## Survey of crystals that contain oxygen: mean nearest-neighbour distance, band gap and density

The table lists the mean nearest-neighbour distance, band gap and density of 11 crystals that contain oxygen, all calculated with revPBE in GPAW 26.7.0. With revPBE, calculated volumes usually exceed measured ones a little. The densities are correspondingly slightly low.

```
crystal,mean nearest-neighbour distance (Å),band gap (eV),density (g/cm³)
PbSb2O6 (P-31m),2.094,2.1,6.499
MgZnO2 (R3m),2.007,1.6,4.016
TiO2 (fluorite),2.106,1.2,4.613
SrTiO3 (cubic perovskite),2.149,1.8,4.873
MgO (rock salt),2.144,4.4,3.397
ZrO2 (I4_1/amd),2.088,3.9,4.652
ZrSiO4 (I4_1/amd),1.738,4.6,4.462
SnO2 (I4_1/amd),2.094,1.3,5.828
Hf3SiO8 (Cmmm),1.952,2.7,8.118
SnPbO3 (cubic perovskite),2.242,1.0,8.744
HfSiO4 (F-43m),1.700,4.9,3.111
```

Of all entries, SnPbO3 shows the largest mean nearest-neighbour distance and HfSiO4 the smallest mean nearest-neighbour distance. Crystals with a larger mean nearest-neighbour distance mostly have a smaller band gap. MgO and MgZnO2 go against the tendency. With 2.144 Å against 2.007 Å, the mean nearest-neighbour distance of MgO is larger, while its band gap, 4.4 eV, is larger than that of MgZnO2, 1.6 eV. With almost equal mean nearest-neighbour distances (2.094 Å and 2.088 Å), PbSb2O6 and ZrO2 still differ clearly in band gap, at 2.1 eV and 3.9 eV.